**Crystals that contain sodium: minimum direct gaps**

None of the values in this table are measured. The minimum direct gaps of these 13 crystals that contain sodium come from r2SCAN calculations carried out in GPAW. Unlike the other columns, the mean atomic mass needs no calculation, since the formula alone fixes it. It is worth remembering that these calculations do not settle whether the crystals can be made. Several of them may exist only on paper.

| crystal | structure | mean atomic mass (u) | minimum direct gap (eV) |
|---|---|---|---|
| Na2PtI6 | Fm-3m | 111.4 | 0.4 |
| NaAs3 | R-3m | 61.9 | 0.4 |
| Na2Zr3Cl8 | R3m | 46.4 | 0.7 |
| NaZnP | half-Heusler | 39.8 | 1.1 |
| NaBiTe2 | Fdd2 | 121.8 | 1.2 |
| NaBiPI | R3m | 97.5 | 1.6 |
| BaNaZrBiO6 | P4/nmm | 55.7 | 2.1 |
| NaLiSn4Cl10 | I422 | 53.7 | 3.2 |
| NaLiS | P6_3/mmc | 20.7 | 3.8 |
| NaLaZr2O6 | Pmma | 44.0 | 4.2 |
| Na2SeO4 | Cmcm | 27.0 | 4.4 |
| NaHSeO4 | P2_1/c | 23.9 | 4.5 |
| Na3YCl6 | Fm-3m | 37.1 | 4.7 |

A higher mean atomic mass usually goes with a smaller minimum direct gap in this table. This is a tendency, and it has exceptions. The tendency does not hold everywhere. Take NaBiTe2 and NaAs3: NaBiTe2 has the higher mean atomic mass, 121.8 u against 61.9 u, but its minimum direct gap of 1.2 eV is larger than the 0.4 eV of NaAs3. The mean minimum direct gap is 3.8 eV for the 4 crystals that contain oxygen and 1.9 eV for all the others.